Minimum direct gaps of crystals that contain oxygen from calculation

For 8 crystals that contain oxygen, the minimum direct gaps were calculated with WC using ABINIT 10.8.3 and are given below. The structures used here had been relaxed with PBEsol in a previous step. The column with the mean atomic mass follows from the formula alone.

\begin{tabular}{lrr}
\hline
crystal & minimum direct gap (eV) & mean atomic mass (u) \\
\hline
MgZn3O4 (Pm) & 1.29 & 36 \\
HfSiSn2O8 (Cmm2) & 1.97 & 48 \\
K3TaO8 (I-42m) & 3.37 & 36 \\
NbAlPb2O6 (Pmm2) & 1.51 & 63 \\
ZnSnBi2O6 (R3) & 3.22 & 70 \\
Si2GeSnO8 (Imm2) & 2.54 & 31 \\
HfSi2O6 (C222) & 5.33 & 37 \\
LuScTa2O8 (P2) & 4.10 & 59 \\
\hline
\end{tabular}

The largest minimum direct gap belongs to HfSi2O6 (5.33 eV). The smallest belongs to MgZn3O4 (1.29 eV). Within this set, knowing the mean atomic mass of a crystal says little about its minimum direct gap.